**Computed degree of spin polarisation near the Fermi level, net spin moment per atom and density of states near the Fermi level of selected crystals of two elements**

This table holds calculated degree of spin polarisation near the Fermi level, net spin moment per atom and density of states near the Fermi level for 17 crystals of two elements. The calculations used r2SCAN as implemented in VASP 6.6.1. The structures used here were first relaxed with PBEsol. The column of mean atomic mass comes from the chemical formula alone.

| crystal | degree of spin polarisation (%) | mean atomic mass (u) | net moment per atom (μB) | DOS within 0.2 eV of the Fermi level (states/eV per atom) |
|---|---|---|---|---|
| FeSn2 (I4/mcm) | 7.0 | 97.75 | 0.6 | 0.43 |
| MnSn2 (I4/mcm) | 14.2 | 97.45 | 0.8 | 0.46 |
| Mn3P4 (Immm) | 3.3 | 41.24 | 0.7 | 0.49 |
| CoAg3 (Cmmm) | 45.7 | 95.64 | 0.5 | 0.50 |
| Fe7Co (Im-3m) | 51.9 | 56.23 | 2.5 | 0.56 |
| Fe4Ni (I4/m) | 60.0 | 56.41 | 2.3 | 0.62 |
| GdNi5 (P6/mmm) | 46.8 | 75.12 | 1.5 | 0.74 |
| Fe5Ni2 (C2/m) | 65.1 | 56.66 | 2.1 | 0.74 |
| Co7Rh (Fmmm) | 69.0 | 64.43 | 1.7 | 0.77 |
| Fe2Co (I4/mmm) | 72.2 | 56.87 | 2.3 | 0.88 |
| CoIr3 (Pmmm) | 9.6 | 158.90 | 0.5 | 0.91 |
| Ni3Au (R-3m) | 69.7 | 93.26 | 0.5 | 0.94 |
| MnPd7 (Cmmm) | 40.9 | 99.98 | 0.8 | 0.94 |
| Mn2Fe3 (C2/m) | 56.8 | 55.48 | 1.8 | 0.96 |
| CoNi8 (I4/mmm) | 72.6 | 58.72 | 0.8 | 1.03 |
| GaCo3 (P6_3/mmc) | 67.8 | 61.63 | 1.1 | 1.11 |
| CoRu (CsCl type) | 14.3 | 80.00 | 1.7 | 1.26 |

Averaged over the 6 crystals that contain iron, the net spin moment per atom is 1.9 μB. Averaged over the others, it is 1.0 μB. Where the mean atomic mass is higher, the net spin moment per atom is usually smaller. One case against the trend: for Co7Rh the mean atomic mass is 64.43 u and the net spin moment per atom is 1.7 μB, for Mn3P4 the mean atomic mass is 41.24 u and the net spin moment per atom is 0.7 μB. The higher mean atomic mass here comes with the larger net spin moment per atom. MnPd7 and Ni3Au also go against the tendency. The mean atomic mass of MnPd7 is higher (99.98 u vs. 93.26 u), but its net spin moment per atom (0.8 μB) is larger than that of Ni3Au (0.5 μB).